**Phosphorus-doped crystals that contain germanium: substitution energy and change in volume per atom**

The table lists the substitution energy and change in volume per atom of 11 phosphorus-doped crystals that contain germanium, all calculated with PBE in CP2K 2026.2.

\begin{tabular}{lrrrr}
\hline
crystal & crystal structure & defect & substitution energy (eV) & change in volume (\%) \\
\hline
Si2GeC & P6\_3mc & P-doped, cell of 32 atoms & -0.90 & 4.9 \\
Si3Ge5Sn3C & P3m1 & P-doped, cell of 36 atoms & 0.55 & -0.3 \\
Ge15Sn & Cm & P-doped, cell of 32 atoms & 0.40 & -0.4 \\
Si5Ge3 & P3m1 & P-doped, −3\% biaxial strain in the (0001) plane, cell of 32 atoms & 0.25 & -0.2 \\
Si7Ge & R3 & P-doped, −1.5\% biaxial strain in the (0001) plane, cell of 32 atoms & -0.13 & -0.1 \\
Si4Ge3C & Amm2 & P-doped, cell of 32 atoms & -2.70 & 3.2 \\
SiGe & zinc blende & P-doped, cell of 32 atoms & 0.44 & -1.2 \\
Si3Ge & Pm & P-doped, cell of 24 atoms & 0.29 & -1.5 \\
Ge3TeSeS & Cm & P-doped, cell of 24 atoms & 0.93 & -3.1 \\
ZrGeTe & P4/nmm & P-doped, cell of 24 atoms & 0.27 & -2.0 \\
Si2Ge & P-3m1 & P-doped, +1\% biaxial strain in the (0001) plane, cell of 24 atoms & 0.42 & -0.7 \\
\hline
\end{tabular}

The substitution energy and the change in volume per atom broadly run against each other: crystals whose substitution energy is higher mostly have a smaller change in volume per atom. P-doped Si3Ge5Sn3C and P-doped ZrGeTe do not fit the pattern. With 0.55 eV, P-doped Si3Ge5Sn3C has a higher substitution energy than P-doped ZrGeTe with 0.27 eV, yet the change in volume per atom of P-doped Si3Ge5Sn3C (-0.3 %) is larger than that of P-doped ZrGeTe (-2.0 %). Each defect is neutral, and its energy is referred to the pure elements as the source or sink of atoms.